Results for single layers: electron affinity, ionisation energy and minimum direct gap

In GPAW 26.7.0, we ran RPBE+D3 calculations on 7 single layers. The table holds the resulting electron affinity, ionisation energy and minimum direct gap. Note the two steps: the structures were relaxed with PBEsol, and the properties were calculated afterwards with a different method.

\begin{tabular}{lrrr}
\hline
crystal & electron affinity (eV) & ionisation energy (eV) & minimum direct gap (eV) \\
\hline
LiBiCl4 & 4.31 & 7.30 & 3.25 \\
NaBiCl4 & 4.47 & 7.40 & 3.12 \\
KBiCl4 & 4.50 & 7.30 & 2.98 \\
AgBiCl4 & 4.33 & 6.10 & 1.77 \\
Bi2Se3 & 4.85 & 5.82 & 1.33 \\
Sb2Se3 & 4.67 & 5.28 & 0.90 \\
In2Se3 & 5.55 & 6.08 & 0.76 \\
\hline
\end{tabular}

- In most cases, the crystals whose ionisation energy is higher are also those whose minimum direct gap is larger.
- One exception is NaBiCl4, whose ionisation energy of 7.40 eV is higher than the 7.30 eV of LiBiCl4, whilst its minimum direct gap, 3.12 eV, is smaller than 3.25 eV.
- AgBiCl4 and In2Se3 have nearly the same ionisation energy (6.10 eV and 6.08 eV), but their minimum direct gap differs clearly: 1.77 eV against 0.76 eV.
- On average, the ionisation energy is 5.73 eV for the 3 crystals that contain selenium. For the remaining crystals it is 7.03 eV.